The table below lists the lattice parameter b and bulk modulus of 9 crystals of space group Cmmm, all calculated with r2SCAN+D3(BJ)-ATM in the unnamed plane-wave code.

```
crystal,b (Å),bulk modulus (GPa)
SrCaHf2O6,8.0538,169
ZrHfO4,6.8591,223
ZrSiO4,6.5438,261
SnSiO4,6.4092,263
HfSiO4,6.5059,269
Hf3TiN4,8.9148,280
ZrHf3N4,9.0673,281
Hf3MoN4,8.9520,291
NbSiO4,6.5210,294
```

Setting the bulk modulus against the lattice parameter b, we find no consistent pattern in these crystals.